## Results for crystals that contain aluminium (band gap, volume per atom and density)

Here are 10 crystals that contain aluminium. For each I give the band gap, volume per atom and density as I calculated them at the revPBE+D3(BJ) level with the unnamed plane-wave code. With revPBE+D3(BJ), calculated band gaps tend to come out smaller than measured ones.

| crystal | band gap (eV) | volume per atom (Å³) | density (g/cm³) |
|---|---|---|---|
| AlGa2InSb4 (Pm) | 0.000 | 29.957 | 5.32 |
| AlGa2InSb3As (Pm) | 0.000 | 28.356 | 5.28 |
| AlGa2InSb2As2 (Pm) | 0.000 | 26.754 | 5.23 |
| AlGa2InAs4 (Pm) | 0.317 | 23.810 | 5.06 |
| AlGa2InSbAs3 (Pm) | 0.397 | 25.243 | 5.16 |
| AlInO3 (R-3c) | 2.146 | 10.059 | 6.27 |
| AlBiO3 (R-3c) | 2.573 | 10.794 | 8.74 |
| ScAlO3 (R-3c) | 4.022 | 9.461 | 4.21 |
| LaAlO3 (R-3c) | 4.059 | 10.899 | 6.52 |
| LuAlO3 (R-3c) | 5.209 | 9.967 | 8.33 |

I find almost equal volumes per atom for AlInO3 and LuAlO3, 10.059 Å³ and 9.967 Å³, yet the band gap is 2.146 eV for one and 5.209 eV for the other. There is a loose tendency for crystals with a larger volume per atom to have a smaller band gap.

An exception I noticed is LaAlO3: its volume per atom of 10.899 Å³ is above the 10.059 Å³ of AlInO3, but its band gap, 4.059 eV, is larger than the 2.146 eV I get for AlInO3. I averaged the band gap separately: 0.477 eV for the 6 crystals that contain indium, and 3.966 eV for the rest.